For 8 crystals of space group P-3m1 we calculated the mean nearest-neighbour distance, band gap and density with revTPSS in VASP, and the results are gathered in the table below.

```
crystal	mean nearest-neighbour distance (Å)	band gap (eV)	density (g/cm³)
CaMg2Sb2	2.935	0.82	3.881
SrZn2As2	2.654	0.46	5.531
HfTa2C3	2.243	0.00	13.970
CaZn2As2	2.607	0.61	5.199
TaMoC2	2.226	0.00	11.369
CaZn2P2	2.522	0.81	4.129
TiMoN2	2.143	0.00	7.269
CaZn2N2	2.174	0.65	5.386
```

- Sorting the table by density shows the band gap mostly falling, so crystals with a higher density usually have a smaller band gap.
- CaZn2N2 and CaZn2As2 break the pattern: CaZn2N2 has the higher density of the two (5.386 g/cm³ versus 5.199 g/cm³), and still its band gap (0.65 eV) is larger than that of CaZn2As2 (0.61 eV).
- If we separate out the 4 crystals that contain calcium, their mean band gap is 0.72 eV, against 0.12 eV for the remainder of the table.